All values of maximum atomic spin moment and substitution energy in the table refer to 12 yttrium-doped crystals and were computed with VASP 6.6.1 at the PBE level.

| crystal | crystal structure | defect | max. spin moment of an atom (μB) | substitution energy (eV) |
|---|---|---|---|---|
| Zr3HfO8 | P-4m2 | Y-doped, cell of 48 atoms | 0.044 | 2.2 |
| ZrO2 | P4_2/nmc | Y-doped, cell of 24 atoms | 0.064 | 2.1 |
| ZrHfO4 | Pban | Y-doped, cell of 24 atoms | 0.068 | 2.1 |
| Zr2SiGeO8 | I-4 | Y-doped, cell of 24 atoms | 0.074 | 1.9 |
| Hf3GeO8 | P-43m | Y-doped, cell of 24 atoms | 0.086 | 2.1 |
| Li6Hf2O7 | C2/c | Y-doped, cell of 30 atoms | 0.204 | 3.4 |
| HfSiC2 | R3m | Y-doped, +2.25% biaxial strain in the (0001) plane, cell of 28 atoms | 0.316 | 1.9 |
| ZrNi5 | F-43m | Y-doped, cell of 24 atoms | 0.329 | 0.7 |
| Ca2WMoO8 | I-4 | Y-doped, cell of 24 atoms | 0.334 | −0.1 |
| KSrVO4 | Pnma | Y-doped, cell of 28 atoms | 0.497 | 0.3 |
| Ba2NbRuO6 | Fm-3m | Y-doped, cell of 40 atoms | 0.643 | −0.1 |
| LaNdH6 | R-3m | Y-doped, cell of 32 atoms | 2.956 | 0.1 |

The maximum atomic spin moment is largest for Y-doped LaNdH6 (2.956 μB) and smallest for Y-doped Zr3HfO8 (0.044 μB). A smaller maximum atomic spin moment is mostly found in crystals whose substitution energy is higher. This trend does not hold for every pair, however. Of Y-doped Li6Hf2O7 and Y-doped ZrO2, Y-doped Li6Hf2O7 has the higher substitution energy (3.4 eV against 2.1 eV), yet its maximum atomic spin moment (0.204 μB) is larger than that of Y-doped ZrO2 (0.064 μB). For the 9 crystals that contain oxygen, the mean maximum atomic spin moment amounts to 0.224 μB, whereas the other crystals have a mean of 1.200 μB. The defects considered here are neutral, with energies given for atoms exchanged with the pure elements.